# Distance to the site's neighbours and change in volume per atom of germanium-doped crystals

Table entries give the distance to the site's neighbours and change in volume per atom for 14 germanium-doped crystals. These values come from r2SCAN calculations carried out in the unnamed code.

\begin{tabular}{lrrrr}
\hline
crystal & crystal structure & defect & mean distance to neighbours (Å) & change in volume (\%) \\
\hline
Mg3BN3 & P4/mmm & Ge-doped, cell of 56 atoms & 1.7944 & 1.30 \\
Al2CuAgTe4 & I-42m & Ge-doped, cell of 32 atoms & 2.7675 & 0.80 \\
Al7GaP8 & Pm & Ge-doped, cell of 32 atoms & 2.4388 & 0.94 \\
SrB2C2 & I4/mcm & Ge-doped, cell of 40 atoms & 1.8204 & 3.22 \\
TiO2 & I4\_1/amd & Ge-doped, cell of 30 atoms & 2.5054 & 5.98 \\
Nb3In & Pm-3n & Ge-doped, cell of 32 atoms & 2.8694 & -1.00 \\
YGaO3 & P6\_3cm & Ge-doped, cell of 30 atoms & 1.9349 & 0.94 \\
AlIn4Sb5 & Cm & Ge-doped, cell of 30 atoms & 2.7310 & -0.05 \\
Fe & fcc & Ge-doped, cell of 27 atoms & 2.5713 & -0.58 \\
Ga3InN4 & P6\_3mc & Ge-doped, cell of 32 atoms & 1.9110 & 0.81 \\
BP & I-4m2 & Ge-doped, +1.5\% biaxial strain in the (001) plane, cell of 32 atoms & 2.2313 & 1.35 \\
ZnS & P6\_3mc & Ge-doped, cell of 48 atoms & 2.4449 & 0.78 \\
TiC & rock salt & Ge-doped, cell of 54 atoms & 2.3558 & 2.32 \\
MnCN2 & R-3m & Ge-doped, cell of 32 atoms & 1.7850 & 5.15 \\
\hline
\end{tabular}

In general, the distance to the site's neighbours falls as the change in volume per atom rises, though not in every case. The tendency does not hold for Ge-doped TiO2 and Ge-doped Ga3InN4: Ge-doped TiO2 has the larger change in volume per atom, 5.98 % against 0.81 %, but a larger distance to the site's neighbours, 2.5054 Å against 1.9110 Å. With changes in volume per atom of 0.80 % and 0.81 %, Ge-doped Al2CuAgTe4 and Ge-doped Ga3InN4 are close in change in volume per atom. In distance to the site's neighbours they are far apart, at 2.7675 Å and 1.9110 Å.